## Computed values of Drude plasma energy, density and Fermi velocity for crystals that contain gold

This entry records calculated Drude plasma energy, density and Fermi velocity for 9 crystals that contain gold. All values were obtained with PBEsol as implemented in the unnamed plane-wave code.

```
crystal                Drude plasma energy (eV)  density (g/cm³)  mean Fermi velocity (×10⁵ m/s)
MgAuSn (half-Heusler)                      6.61             8.52                           10.01
MgAu (P4/nmm)                              7.65            10.18                            9.52
AuSn (CsCl type)                           9.25            12.41                           12.48
Cu3Au (Cu3Au type)                         7.23            12.58                            8.47
InAuPd2 (P4/mmm)                           3.93            13.41                            6.38
AgAu2Sn (P4/mmm)                           6.97            13.78                           10.12
CuAu3 (Cmmm)                               8.27            17.19                           10.73
Au3Pd (Pmm2)                               6.71            17.67                            8.81
Au3Pt (I4/mmm)                             6.80            19.82                            8.75
```

In most cases, a crystal with a higher Drude plasma energy also has a higher Fermi velocity. Cu3Au and MgAuSn run against this tendency. Cu3Au has the higher Drude plasma energy of the two (7.23 eV against 6.61 eV), yet its Fermi velocity is lower (8.47 ×10⁵ m/s against 10.01 ×10⁵ m/s).